Density and Debye temperature of crystals that contain oxygen from calculation

We calculated the density and Debye temperature of 8 crystals that contain oxygen with MACE-MPA-0, using MACE, and collect the results in the table below.

| crystal | structure | density (g/cm³) | elastic Debye temperature (K) |
|---|---|---|---|
| ZrHf2NbO8 | C222 | 6.52 | 356.21 |
| LuScTaNbO8 | P2 | 6.95 | 425.75 |
| Ba2MgTeO6 | Fm-3m | 6.18 | 436.17 |
| Ba2SrZr2SnO9 | Cmmm | 5.99 | 468.38 |
| BaSrHf2O6 | Cmmm | 7.77 | 471.45 |
| YScTi2O6 | P-3m1 | 4.40 | 509.43 |
| Mg5HgO6 | Cmmm | 5.40 | 563.26 |
| ScAl2GaO6 | R3 | 4.49 | 727.43 |

A higher density is, for most of the crystals, accompanied by a lower Debye temperature. This trend is not without exceptions. BaSrHf2O6 has a higher density than ZrHf2NbO8 (7.77 g/cm³ against 6.52 g/cm³), yet its Debye temperature is higher (471.45 K against 356.21 K). A mean Debye temperature of 554.20 K is found for the 3 crystals that contain scandium, and one of 459.09 K for all others.